Results for chlorine-doped crystals that contain oxygen: change in volume per atom and maximum gap near the Fermi level

Calculations with PBEsol, run in VASP, provide the change in volume per atom and maximum gap near the Fermi level of the 15 chlorine-doped crystals that contain oxygen below.

\begin{tabular}{lrrrr}
\hline
crystal & crystal structure & defect & change in volume (\%) & max. gap near the Fermi level (eV) \\
\hline
AlGaO3 & R32 & Cl-doped, cell of 40 atoms & 5.05 & 3.5 \\
Mg2SO & P4/mmm & Cl-doped, +0.5\% biaxial strain in the (001) plane, cell of 32 atoms & 1.40 & 2.9 \\
SiGeO4 & Cmmm & Cl-doped, cell of 24 atoms & 14.62 & 2.0 \\
K2TaNbO6 & P4/mmm & Cl-doped, cell of 30 atoms & 3.96 & 1.6 \\
HfTiO4 & Pmn2\_1 & Cl-doped, cell of 24 atoms & -1.94 & 3.0 \\
HfSiSn2O8 & Cmmm & Cl-doped, cell of 24 atoms & 4.53 & 1.3 \\
TiO2 & P6\_222 & Cl-doped, cell of 27 atoms & 2.13 & 3.4 \\
AlInO3 & R-3 & Cl-doped, cell of 40 atoms & 4.12 & 2.2 \\
SrTiO3 & P4/mmm & Cl-doped, +1.5\% biaxial strain in the (001) plane, cell of 30 atoms & 4.20 & 1.8 \\
Al2O3 & R3m & Cl-doped, cell of 35 atoms & 5.60 & 3.7 \\
MgSiO3 & C2/m & Cl-doped, cell of 30 atoms & 3.73 & 2.9 \\
LiO & P-62m & Cl-doped, cell of 36 atoms & 21.21 & 2.0 \\
MgO & rock salt & Cl-doped, cell of 32 atoms & 7.84 & 4.1 \\
MgZnO2 & P3m1 & Cl-doped, cell of 36 atoms & 4.42 & 1.1 \\
Ta2O5 & Pbam & Cl-doped, cell of 28 atoms & 5.62 & 2.9 \\
\hline
\end{tabular}

The table places Cl-doped LiO at the top in change in volume per atom with 21.21 % and Cl-doped HfTiO4 at the bottom with -1.94 %. The table reveals no clear link between the change in volume per atom and the maximum gap near the Fermi level.